Minimum direct gaps of crystals that contain chlorine, calculated

We calculated minimum direct gaps for 11 crystals that contain chlorine. The runs used LDA in Quantum ESPRESSO. Results are in the table. All geometries come from a prior relaxation with rev-vdW-DF2. The calculations do not give the mean atomic mass. The formula fixes it.

| crystal | minimum direct gap (eV) | mean atomic mass (u) |
|---|---|---|
| In2ICl (Amm2) | 1.2 | 98.00 |
| Tl2ICl (Amm2) | 1.5 | 142.78 |
| ZrGeCl6 (P-31m) | 2.4 | 47.07 |
| BaSnPCl (R3m) | 1.1 | 80.62 |
| In2NCl (Pmn2_1) | 0.9 | 69.77 |
| Li2ICl (Amm2) | 3.8 | 44.06 |
| CdSnCl4 (C2/m) | 3.0 | 62.15 |
| PtBrCl (Cc) | 1.2 | 103.48 |
| Tl2NCl (Pmn2_1) | 0.7 | 114.55 |
| BaGeCl4 (P4/nmm) | 2.8 | 58.63 |
| CaGeCl4 (P4/nmm) | 3.1 | 42.42 |

The minimum direct gap of Li2ICl is the largest in the set (3.8 eV). The minimum direct gap of Tl2NCl is the smallest (0.7 eV). In most cases, a larger minimum direct gap goes with a lower mean atomic mass.

The trend fails for Tl2ICl and In2NCl. Of the two, Tl2ICl has the larger minimum direct gap, at 1.5 eV against 0.9 eV. Yet its mean atomic mass of 142.78 u is higher than the 69.77 u of In2NCl. Grouped by whether they contain germanium: mean minimum direct gap is 2.8 eV for the 3 that do and 1.7 eV for those that do not.